Using Quantum ESPRESSO with rSCAN, we computed the band gaps of 10 crystals that contain sulfur. The table gives the values. Before these calculations, all structures had already been relaxed with r2SCAN. The mean atomic mass needed no calculation beyond the formula.

| crystal | band gap (eV) | mean atomic mass (u) |
|---|---|---|
| KS (P-62m) | 1.732 | 35.58 |
| KS (NiAs type) | 0.000 | 35.58 |
| ZrS2 (Pca2_1) | 1.286 | 51.78 |
| ZrS2 (I4_1/amd) | 0.666 | 51.78 |
| ZrS2 (P4_2/nmc) | 1.166 | 51.78 |
| YS (rock salt) | 0.000 | 60.48 |
| NbS (zinc blende) | 0.000 | 62.48 |
| Ba2S3 (I4_1md) | 1.848 | 74.17 |
| PtS (P4_2/mmc) | 0.735 | 113.57 |
| HgS (wurtzite) | 0.000 | 116.33 |

Across the table, the mean atomic mass gave no clear indication of the band gap.